**Computed values for crystals that contain sulfur: isotopically pure lattice thermal conductivity at 300 K, electronic permittivity and entropy at 298 K**

Calculations with PBEsol in VASP 6.6.1 gave the isotopically pure lattice thermal conductivity at 300 K, electronic permittivity and entropy at 298 K of 9 crystals that contain sulfur. The table below shows the results.

| crystal | structure | lattice thermal conductivity at 300 K, single isotopes (W/(m K)) | electronic relative permittivity | entropy at 298 K (J/(K·mol of atoms)) |
|---|---|---|---|---|
| Mg2CdS3 | I-4m2 | 10 | 4.710 | 29.32 |
| MgCd2S3 | Imm2 | 10 | 5.397 | 32.86 |
| BeS | wurtzite | 163 | 5.407 | 15.23 |
| Zn2BeS3 | P3m1 | 25 | 5.811 | 24.85 |
| Ga2CdS4 | I-4 | 7 | 6.099 | 30.49 |
| BeCdSeS | P3m1 | 14 | 6.243 | 31.09 |
| ZnGa2S4 | I-4 | 13 | 6.254 | 28.53 |
| Mg4Se3S | Pm-3m | 9 | 6.319 | 31.46 |
| BaS3 | P-42_1m | 2 | 6.645 | 33.42 |

BaS3 has the highest entropy at 298 K in the table (33.42 J/(K·mol of atoms)). The lowest belongs to BeS (15.23 J/(K·mol of atoms)). The table shows a tendency. The higher the entropy at 298 K, the lower the isotopically pure lattice thermal conductivity at 300 K, in most cases.

The tendency does not hold for MgCd2S3 and Ga2CdS4. The entropy at 298 K of MgCd2S3 is higher: 32.86 J/(K·mol of atoms) against 30.49 J/(K·mol of atoms). But its isotopically pure lattice thermal conductivity at 300 K is higher: 10 W/(m K) against 7 W/(m K). The 3 crystals that contain beryllium have a mean entropy at 298 K of 23.72 J/(K·mol of atoms). The others have a mean of 31.01 J/(K·mol of atoms).